For this table we took 13 crystals of space group P3m1 and ran PET-OMat-S calculations in UPET 0.3.1 to get their volume per atom and density. The mean atomic mass was simply worked out from each formula and was not part of the calculated results.

```
crystal        volume per atom (Å³)  mean atomic mass (u)  density (g/cm³)
Ni2AgAuPd2Sn2                  18.8                 109.1            9.629
TaGe2Pb2C                      23.4                 125.4            8.913
HfCdSbN                        25.1                 106.7            7.048
SiSn3C4                        15.0                  54.0            5.979
In2AsN                         22.3                  79.6            5.924
GaBSbN                         15.6                  54.1            5.772
AlGa4B3As4N4                   14.1                  43.4            5.099
SiGe4Sn3                       28.0                  84.3            5.009
Mg2HgTe3                       35.3                 105.3            4.954
MoSi2C3                        11.2                  31.4            4.642
MgCdTeSe                       32.0                  85.8            4.456
Si3Ge4C                        19.3                  48.3            4.156
YAl7N8                         11.5                  24.4            3.529
```

On the whole, mean atomic mass and density moved together here. Where the mean atomic mass was higher, the density was mostly higher. Mg2HgTe3 and SiSn3C4 were among the cases that broke the trend. With 105.3 u, Mg2HgTe3 had a mean atomic mass that was higher than the 54.0 u of SiSn3C4, and still its density of 4.954 g/cm³ was lower than the 5.979 g/cm³ of SiSn3C4.

We found that Mg2HgTe3 was less dense than SiSn3C4 even though its atoms were heavier. The reason was that they took up more room: 35.3 Å³ per atom against 15.0 Å³. MgCdTeSe and AlGa4B3As4N4 broke the pattern too: MgCdTeSe had the higher mean atomic mass, 85.8 u against 43.4 u, yet its density was lower, 4.456 g/cm³ against 5.099 g/cm³. The atoms of MgCdTeSe were heavier than those of AlGa4B3As4N4, yet MgCdTeSe came out less dense. That was because each atom occupied more volume, 32.0 Å³ compared with 14.1 Å³. Of all the crystals, Ni2AgAuPd2Sn2 had the highest density, 9.629 g/cm³, and YAl7N8 had the lowest density, 3.529 g/cm³.